Mean nearest-neighbour distance and elastic constant C12 of crystals of the CsCl type

This table covers mean nearest-neighbour distance and elastic constant C12 for 11 crystals of the CsCl type. The numbers come from calculations. They were run in the unnamed code with PBE.

```json
[
  {"crystal": "AlRh", "mean nearest-neighbour distance (Å)": 2.599, "C12 (GPa)": 148.94},
  {"crystal": "LiPb", "mean nearest-neighbour distance (Å)": 3.090, "C12 (GPa)": 27.04},
  {"crystal": "YMg", "mean nearest-neighbour distance (Å)": 3.293, "C12 (GPa)": 36.27},
  {"crystal": "MgAg", "mean nearest-neighbour distance (Å)": 2.889, "C12 (GPa)": 56.02},
  {"crystal": "ScAg", "mean nearest-neighbour distance (Å)": 2.977, "C12 (GPa)": 71.44},
  {"crystal": "MoSb", "mean nearest-neighbour distance (Å)": 2.877, "C12 (GPa)": 101.09},
  {"crystal": "TiPt", "mean nearest-neighbour distance (Å)": 2.753, "C12 (GPa)": 199.87},
  {"crystal": "LaMg", "mean nearest-neighbour distance (Å)": 3.435, "C12 (GPa)": 28.14},
  {"crystal": "YCu", "mean nearest-neighbour distance (Å)": 3.016, "C12 (GPa)": 48.93},
  {"crystal": "RuGe", "mean nearest-neighbour distance (Å)": 2.628, "C12 (GPa)": 121.08},
  {"crystal": "LiAg", "mean nearest-neighbour distance (Å)": 2.752, "C12 (GPa)": 39.09}
]
```

A higher elastic constant C12 mostly goes with a smaller mean nearest-neighbour distance. The link is not strict. ScAg and LiAg break this trend. ScAg has the higher elastic constant C12 of the two, 71.44 GPa against 39.09 GPa. Yet its mean nearest-neighbour distance is larger: 2.977 Å against 2.752 Å. TiPt and RuGe break the tendency too. TiPt has the higher elastic constant C12, with 199.87 GPa against 121.08 GPa. Yet its mean nearest-neighbour distance is larger. It is 2.753 Å, against 2.628 Å for RuGe. The top value of the mean nearest-neighbour distance belongs to LaMg: 3.435 Å. The bottom value belongs to AlRh: 2.599 Å.